# Crystals that contain chromium: calculated maximum atomic spin moment, density of states near the Fermi level and degree of spin polarisation near the Fermi level

Calculations with PBEsol, carried out in GPAW 26.7.0, provide the maximum atomic spin moment, density of states near the Fermi level and degree of spin polarisation near the Fermi level of the 6 crystals that contain chromium listed below. All crystal structures had been relaxed with PBE before the present calculations were made.

```
crystal      structure  max. spin moment of an atom (μB)  DOS within 0.2 eV of the Fermi level (states/eV per atom)  degree of spin polarisation (%)
BaSrCrBiSe6      F-43m                               2.4                                                       0.87                            46.70
VCrO4             Cmmm                               2.2                                                       0.36                            96.47
BaCr2As2        I4/mmm                               2.2                                                       0.75                            24.80
Mn3Cr3Bi2        P-6m2                               2.1                                                       0.91                            20.42
Ti2CrN3          P-3m1                               2.1                                                       0.50                            16.11
Cr3Co3Bi2        P-6m2                               0.9                                                       1.10                            24.23
```

In general, crystals with a larger maximum atomic spin moment also have a higher degree of spin polarisation near the Fermi level, although the relation is not strict. This does not hold for Ti2CrN3 and Cr3Co3Bi2. The maximum atomic spin moment is 2.1 μB for Ti2CrN3 and 0.9 μB for Cr3Co3Bi2, whereas the degree of spin polarisation near the Fermi level is 16.11 % for Ti2CrN3 and 24.23 % for Cr3Co3Bi2, so that the degree of spin polarisation near the Fermi level of Ti2CrN3 is lower. The maximum atomic spin moment ranges from 0.9 μB for Cr3Co3Bi2 to 2.4 μB for BaSrCrBiSe6.